Using UPET at the PET-OMat-S level, we obtain the elastic constant C44 and Young's modulus for 9 crystals that contain zinc. The table below summarizes them.

| crystal | C44 (GPa) | Young's modulus (GPa) |
|---|---|---|
| Zn3Al5Au4 (P-42m) | 6 | 23 |
| ZnCdHgSe3 (P3m1) | 16 | 47 |
| ZnSn3S4 (Pm-3m) | 16 | 67 |
| Zn3Te2Se (P3m1) | 19 | 57 |
| Li4ZnIn2Co (R3m) | 22 | 64 |
| TiZnO3 (R-3) | 26 | 127 |
| ZnCdO2 (P-4m2) | 43 | 82 |
| Zn2Ni2SbAs (P4mm) | 46 | 67 |
| Li2Zn2AsP (R3m) | 48 | 117 |

The elastic constant C44 spans a range from 6 GPa for Zn3Al5Au4 to 48 GPa for Li2Zn2AsP. A higher Young's modulus tends to go with a higher elastic constant C44 in this table. Compare TiZnO3 with Zn2Ni2SbAs. The Young's modulus of TiZnO3 is higher (127 GPa against 67 GPa), while its elastic constant C44 is lower (26 GPa against 46 GPa).